The following values of formation energy and maximum atomic spin moment were obtained from PBE+U calculations in VASP for 19 crystals that contain silicon.

```
crystal      structure  formation energy (eV/atom)  max. spin moment of an atom (μB)
Sc3VSiO9          P6_3                      -3.313                              0.00
BaVSi3O9            Cc                      -3.166                              1.00
Cs2Ni2Si2O7      P-31m                      -2.119                              1.82
VTlSi2O6          C2/c                      -2.658                              1.90
CaNi2SiO6           Cc                      -2.097                              1.97
Ca2Ni2SiO7     P-42_1m                      -2.331                              2.04
CaCrSiO5          C2/c                      -2.917                              2.20
K2CoSiO4            Pc                      -2.345                              2.69
Ba2CoSi2O7     P-42_1m                      -3.087                              2.72
K2Co2Si2O7       P-31m                      -2.253                              2.74
EuCu3Si7          R-3c                       0.047                              6.68
EuSi2B2         I4/mcm                      -0.041                              6.71
EuRhSi            Pnma                      -0.674                              6.72
EuCu8Si4          I4/m                      -0.106                              6.73
Eu3CoSi2Ge        C2/m                      -0.458                              6.75
Gd2Ni17Si9        Fmmm                      -0.589                              6.89
GdNi2Si3        I4/mmm                      -0.673                              6.90
Gd3Ir6Si2Ge   P6_3/mmc                      -0.846                              6.90
GdFe4Si2      P4_2/mnm                      -0.424                              6.98
```

Of all crystals listed, GdFe4Si2 has the largest maximum atomic spin moment (6.98 μB), while Sc3VSiO9 has the smallest (0.00 μB). As a general tendency, the formation energy is higher where the maximum atomic spin moment is larger. An exception is found in Gd3Ir6Si2Ge and EuCu3Si7: although the maximum atomic spin moment of Gd3Ir6Si2Ge is larger (6.90 μB against 6.68 μB), its formation energy is lower than that of EuCu3Si7 (-0.846 eV/atom against 0.047 eV/atom). Averaged over the 10 crystals that contain oxygen, the maximum atomic spin moment is 1.91 μB. For the remaining crystals the mean is 6.81 μB.